# Surface energy and work function for a set of films with (101) faces

For this report I calculated the surface energy and work function of 11 films with (101) faces, using PBEsol in VASP 6.6.1, and the results are gathered in the table below.

| crystal | crystal structure | film | surface energy (J/m²) | work function (eV) |
|---|---|---|---|---|
| WMoSi4(101) | P4/mmm | 5.9 Å | 2.539 | 5.0 |
| RhPb2(101) | I4/mcm | 6.6 Å | 0.723 | 4.0 |
| In2Ag(101) | I4/mcm | 10.8 Å | 0.658 | 4.1 |
| LaNi2As2(101) | I4/mmm | 7.6 Å | 1.137 | 4.6 |
| NiRu(101) | P4/mmm | 10.5 Å | 2.407 | 5.2 |
| TiTa2Ru3(101) | P4/mmm | 8.7 Å | 2.954 | 4.1 |
| W2B(101) | I4/mcm | 3.6 Å | 3.570 | 4.2 |
| PtPb4(101) | P4/nbm | 4.4 Å | 0.479 | 3.9 |
| InBi(101) | P4/nmm | 6.9 Å | 0.329 | 4.0 |
| NiO(101) | P4_2/mmc | 12.1 Å | 1.204 | 5.1 |
| In(101) | I4/mmm | 10.8 Å | 0.399 | 3.8 |

Looking at the surface energy, the two ends of the range are W2B(101) at 3.570 J/m² and InBi(101) at 0.329 J/m². There is a general tendency for the surface energy to be higher where the work function is larger. One exception concerns NiRu(101) and W2B(101). The work function is larger for NiRu(101) (5.2 eV) than for W2B(101) (4.2 eV), while the surface energy of NiRu(101), at 2.407 J/m², is lower than that of W2B(101), at 3.570 J/m².